The table lists the band gap and electron affinity of 8 films that contain germanium, calculated with PBE+D3 in VASP. All calculations start from structures relaxed with PBE.

```
crystal,crystal structure,film,band gap (eV),electron affinity (eV)
CaGaGeH(11-20),P3m1,10.4 Å,0.53,3.63
Si4GeC3(010),Cm,8.1 Å,0.54,4.23
MgGeN2(11-20),P3m1,9.7 Å,0.70,4.14
Si2GeC(11-20),R3m,3.6 Å,0.88,4.13
Si2GeN4(010),P2_1/m,7.5 Å,0.90,4.94
GeSnO4(001),P2_1/c,7.7 Å,1.19,6.02
SiGeN2O(010),Cm,9.0 Å,1.83,4.69
SiGeO4(010),P2_1/c,8.7 Å,2.80,5.59
```

The band gap and the electron affinity tend to rise together: a larger band gap usually comes with a larger electron affinity. Si2GeC(11-20) does not follow this tendency: its band gap is larger than that of Si4GeC3(010) (0.88 eV compared with 0.54 eV), yet its electron affinity is smaller (4.13 eV compared with 4.23 eV).